Listed below are the densities of states at the Fermi level of 7 crystals that contain sulfur, as obtained from calculations at the LDA level with FLEUR. The crystal structures used in these calculations had previously been relaxed with PBE+D3(BJ). The mean atomic mass requires no calculation of the kind reported here, since it is fixed by the chemical formula.

| crystal | structure | DOS at the Fermi level (states/eV per atom) | mean atomic mass (u) |
|---|---|---|---|
| ReWSe2S2 | P-6m2 | 0.74 | 98.7 |
| Ta2SeS3 | P3m1 | 0.81 | 89.5 |
| HfSnSe2S2 | P2/m | 0.19 | 86.5 |
| IrS2 | CdI2 type | 0.47 | 85.4 |
| Ga2Te2S | R3m | 0.40 | 85.3 |
| NbTeS | P-6m2 | 1.37 | 84.2 |
| GaS | rock salt | 0.43 | 50.9 |

Of all entries, NbTeS has the highest density of states at the Fermi level and HfSnSe2S2 the lowest density of states at the Fermi level, at 1.37 states/eV per atom and 0.19 states/eV per atom respectively. Taken across the table, mean atomic mass and density of states at the Fermi level vary without any evident pattern between them. With mean atomic mass values of 85.4 u and 84.2 u, IrS2 and NbTeS are almost indistinguishable in this respect, whereas their density of states at the Fermi level values, 0.47 states/eV per atom and 1.37 states/eV per atom, are clearly distinct.